Computed volume per atom, electronic permittivity and static permittivity of selected crystals of space group Imm2

Below are the volume per atom, electronic permittivity and static permittivity of 15 crystals of space group Imm2. They were calculated, not measured. The method was PBEsol, and the program was VASP 6.6.1. The column of mean atomic mass was not calculated. It is derived from each formula.

| crystal | volume per atom (Å³) | electronic relative permittivity | static relative permittivity | mean atomic mass (u) |
|---|---|---|---|---|
| LuScInN3 | 12.3 | 9.600 | 46 | 62.79 |
| Zn2BeTe3 | 25.9 | 8.489 | 11 | 87.10 |
| In2B3N5 | 8.9 | 6.780 | 14 | 33.21 |
| MgZn2SeS2 | 21.3 | 5.662 | 9 | 49.69 |
| ZrHfTiSiO8 | 10.8 | 5.393 | 88 | 39.47 |
| Mg4CdSe4S | 25.8 | 5.020 | 8 | 55.76 |
| Al2B3N5 | 7.6 | 4.832 | 9 | 15.64 |
| MgZn2O3 | 11.8 | 4.163 | 8 | 33.84 |
| Ge2N2O | 13.8 | 4.148 | 8 | 37.85 |
| Si2GeSnO8 | 9.3 | 3.958 | 29 | 31.29 |
| MgZnAl2Ga2O8 | 10.0 | 3.599 | 10 | 29.36 |
| MgSiO3 | 8.7 | 3.343 | 12 | 20.08 |
| SiSnC2O8 | 11.5 | 3.153 | 7 | 24.90 |
| NaPO2 | 15.4 | 3.123 | 6 | 21.49 |
| NaLi2N3O6 | 11.2 | 2.590 | 11 | 14.57 |

Sorted by electronic permittivity, the table starts with NaLi2N3O6 at 2.590. It ends with LuScInN3 at 9.600. Crystals with a higher mean atomic mass mostly have a higher electronic permittivity as well. MgZnAl2Ga2O8 and Al2B3N5 go against this tendency. MgZnAl2Ga2O8 has the higher mean atomic mass, 29.36 u against 15.64 u. Yet its electronic permittivity is lower, 3.599 against 4.832. The 9 crystals that contain oxygen have a mean electronic permittivity of 3.719. The others have a mean of 6.731.